Crystals that contain arsenic: computed density and volume per atom

Calculations with r2SCAN+D3(BJ) in VASP 6.6.1 were carried out for 10 crystals that contain arsenic, and the resulting density and volume per atom are collected in the table. Unlike the other columns, the mean atomic mass is taken from the formula rather than from the calculations.

\begin{tabular}{lrrrr}
\hline
crystal & structure & mean atomic mass (u) & density (g/cm³) & volume per atom (Å³) \\
\hline
Al4Sb2AsP & P-42m & 57.17 & 3.8 & 25.0 \\
Cu3As & ReO3 type & 66.39 & 4.8 & 22.9 \\
AsP3 & R-3m & 41.96 & 4.0 & 17.6 \\
Al2InAsP4 & P3m1 & 45.95 & 3.5 & 21.9 \\
As2Te3 & Pnma & 106.53 & 5.8 & 30.7 \\
AlIn4Sb2As3 & R3m & 95.45 & 5.4 & 29.5 \\
AlGa2InAs4 & R3m & 72.62 & 5.1 & 23.8 \\
CuAs2O4 & P4\_2/mbc & 39.63 & 4.6 & 14.4 \\
AlGaAsP & P3m1 & 50.65 & 4.0 & 21.3 \\
ZnHgAsI & P3m1 & 116.95 & 6.7 & 29.1 \\
\hline
\end{tabular}

- Mean atomic mass and volume per atom follow each other loosely: the crystals with a higher mean atomic mass are mostly those with a larger volume per atom.
- An exception is found for Cu3As and Al4Sb2AsP: Cu3As has the higher mean atomic mass of the two (66.39 u against 57.17 u), yet its volume per atom is smaller (22.9 Å³ against 25.0 Å³).
- Of all entries, As2Te3 has the largest volume per atom, at 30.7 Å³, while CuAs2O4 has the smallest volume per atom, at 14.4 Å³.